## Computed values of band gap, volume per atom and lattice parameter c for crystals of space group P1

Calculated values of the band gap, volume per atom and lattice parameter c are given below for 12 crystals of space group P1. They were obtained with r2SCAN+D3(BJ), using the unnamed plane-wave code.

| crystal | band gap (eV) | volume per atom (Å³) | c (Å) |
|---|---|---|---|
| GaAg2BSe3S | 1.66 | 20.606 | 6.401 |
| Zr4Se5S3 | 0.73 | 21.953 | 6.614 |
| Ge3SnSe2S6 | 2.34 | 25.375 | 8.050 |
| GaAg2BSeS3 | 2.00 | 19.107 | 6.149 |
| AlGaB10As2N10 | 0.00 | 12.361 | 9.097 |
| TaMo4Se10 | 0.00 | 20.563 | 8.844 |
| BeCu2GeTe3Se | 0.18 | 23.759 | 6.967 |
| MgZnCd2TeSe3 | 1.67 | 27.595 | 7.366 |
| ZrSeS | 0.86 | 24.234 | 7.073 |
| Al3GaTe10 | 0.94 | 32.387 | 8.338 |
| AlInSO2 | 1.88 | 16.159 | 6.422 |
| Y5In3O12 | 3.83 | 13.205 | 8.128 |

When the entries are compared, no systematic connection is found between the volume per atom and the band gap. The crystals GaAg2BSe3S and TaMo4Se10 have nearly the same volume per atom (20.606 Å³ and 20.563 Å³), yet their band gaps differ clearly (1.66 eV and 0.00 eV). The largest volume per atom in the table is found for Al3GaTe10 (32.387 Å³), and the smallest volume per atom for AlGaB10As2N10 (12.361 Å³).